Using WC in SIESTA 5.4.2, we calculated the band gap and mean nearest-neighbour distance of 10 crystals of three elements, and the results are listed below. Mean atomic mass needs no calculation of the crystal. It is fixed by the formula.

| crystal | structure | band gap (eV) | mean nearest-neighbour distance (Å) | mean atomic mass (u) |
|---|---|---|---|---|
| TiGe2O6 | C2 | 3.830 | 1.7754 | 32 |
| Si3SnO8 | Fmm2 | 3.293 | 1.6429 | 28 |
| RbBrO3 | R3m | 3.209 | 1.9620 | 43 |
| ScTaO4 | I-4m2 | 2.628 | 1.9882 | 48 |
| MgSiN2 | P3m1 | 1.401 | 1.7938 | 20 |
| CdHg2Se3 | P3m1 | 0.000 | 2.6714 | 125 |
| ZrNi2Si2 | I4/mmm | 0.000 | 2.3827 | 53 |
| Cd3Te2S | P-3m1 | 0.000 | 2.8764 | 104 |
| Zr3HfN4 | Pm-3m | 0.000 | 2.2768 | 64 |
| Na2HgCl3 | P-3m1 | 0.000 | 2.8371 | 59 |

Crystals with a larger band gap tend to have a smaller mean nearest-neighbour distance, though there are exceptions. Exceptions exist. For TiGe2O6, the band gap is 3.830 eV and the mean nearest-neighbour distance 1.7754 Å, for Si3SnO8 they are 3.293 eV and 1.6429 Å, so the band gap of TiGe2O6 is larger while its mean nearest-neighbour distance is larger. Of the crystals listed, 4 contain oxygen. Their mean band gap is 3.240 eV, while the others have a mean of 0.234 eV.